For 12 sheets that contain tellurium, the band gap and electron affinity listed here were obtained from calculations with LDA, carried out in CP2K.

\begin{tabular}{lrrr}
\hline
crystal & form & band gap (eV) & electron affinity (eV) \\
\hline
Sc2Te3 & single layer & 0.355 & 5.035 \\
MoTe2 & 4 layers & 0.748 & 4.157 \\
Bi2Te3 & parallel, Te over Bi & 0.643 & 4.596 \\
Ge6TeS5 & single layer & 0.844 & 3.540 \\
InTe & turned 180°, Te over a hollow & 0.898 & 4.200 \\
BiSbTeSe2 & parallel, Se over Te & 0.523 & 4.907 \\
InSbTe2Se & single layer & 0.483 & 5.041 \\
Ge8Te5Se3 & single layer & 0.724 & 3.550 \\
GaIn5Te6 & single layer & 1.615 & 3.994 \\
BiSb3Te4Se2 & single layer & 0.667 & 4.575 \\
Bi3SbTeSe5 & single layer & 0.685 & 5.066 \\
CrGeTe3 & single layer & 0.299 & 4.861 \\
\hline
\end{tabular}

A tendency is apparent: the band gap is mostly smaller in those crystals where the electron affinity is larger. An exception is found in Bi3SbTeSe5 and CrGeTe3. The electron affinity of Bi3SbTeSe5 is larger (5.066 eV against 4.861 eV), but its band gap, at 0.685 eV, is larger than that of CrGeTe3, at 0.299 eV.

An additional case of this kind is given by InTe and Ge8Te5Se3, for which the larger electron affinity belongs to InTe (4.200 eV, compared with 3.550 eV for Ge8Te5Se3), whereas the band gap of InTe is larger (0.898 eV, compared with 0.724 eV). At the upper end of the range in band gap stands GaIn5Te6, with 1.615 eV. At the lower end stands CrGeTe3, with 0.299 eV.